Results for point defects in crystals that contain ruthenium: change in volume per atom and distance to the site's neighbours

Computed values of the change in volume per atom and distance to the site's neighbours are given for 7 point defects in crystals that contain ruthenium. We used PBE within Quantum ESPRESSO.

| crystal | crystal structure | defect | change in volume (%) | mean distance to neighbours (Å) |
|---|---|---|---|---|
| RhRuO4 | P2_1/c | 6.25% As | 4.0 | 2.1546 |
| TiRu2WO8 | Cmm2 | 12.5% F | 2.8 | 2.1930 |
| NiRuSi4 | Cmmm | Ir-doped, +3% biaxial strain in the (110) plane, cell of 24 atoms | 0.3 | 2.4928 |
| NbRuB | P-62m | 11.1% S | 1.9 | 2.5680 |
| RuSe2 | Pnnm | 6.25% I | 2.7 | 2.6591 |
| Ru | hcp | 2.78% Co | −0.6 | 2.6736 |
| TiNbRu2 | Heusler | 25% Mo | 0.2 | 2.7620 |

Crystals with a larger change in volume per atom tend to have a smaller distance to the site's neighbours. The trend is not strict. An exception appears for RuSe2 with 6.25% I and Ir-doped NiRuSi4. Their changes in volume per atom are 2.7 % and 0.3 %, so the change in volume per atom of RuSe2 with 6.25% I is larger. Their distances to the site's neighbours are 2.6591 Å and 2.4928 Å, so the distance to the site's neighbours of RuSe2 with 6.25% I is larger. Among these crystals, the change in volume per atom is largest for RhRuO4 with 6.25% As (4.0 %). It is smallest for Ru with 2.78% Co (−0.6 %).